## A comparison of Poisson's ratio, elastic constant C44, lattice parameter a and maximum zone-centre phonon frequency without LO shift in crystals of space group I-4m2 that contain sulfur

In the following table, 10 crystals of space group I-4m2 that contain sulfur are compared by their Poisson's ratio, elastic constant C44, lattice parameter a and maximum zone-centre phonon frequency without LO shift. These values come from calculations with PBEsol in VASP.

```
crystal     Poisson's ratio  C44 (GPa)   a (Å)  max. phonon at Γ, no LO shift (cm⁻¹)
Ga2CuPS2             0.2934         54  3.7668                                 373.7
Zn2HgS3              0.3391         36  3.8874                                 310.4
Ga2CuSbS2            0.3098         39  3.9799                                 316.5
ZnHg2S3              0.3602         29  4.0096                                 288.6
Zn3Te2S              0.3015         35  4.1418                                 265.7
Mg2Cd3TeS4           0.3646         23  4.2058                                 355.5
MgScS2I              0.3779         14  4.2297                                 376.5
Hg3Se2S              0.3763         22  4.2894                                 229.8
Cd3Te2S              0.3586         20  4.4514                                 234.6
Hg3Te2S              0.3683         18  4.4867                                 211.1
```

The elastic constant C44 ranges from 14 GPa for MgScS2I up to 54 GPa for Ga2CuPS2. When the crystals are compared, those with a higher elastic constant C44 usually show a smaller lattice parameter a, though there may be exceptions. Cd3Te2S and MgScS2I go against this tendency. Cd3Te2S has the higher elastic constant C44 of the two (20 GPa against 14 GPa), but its lattice parameter a (4.4514 Å) is larger than that of MgScS2I (4.2297 Å). The series Zn3Te2S 35 GPa, Cd3Te2S 20 GPa, Hg3Te2S 18 GPa changes only one element, which moves down a group of the periodic table. The elastic constant C44 decreases at each step.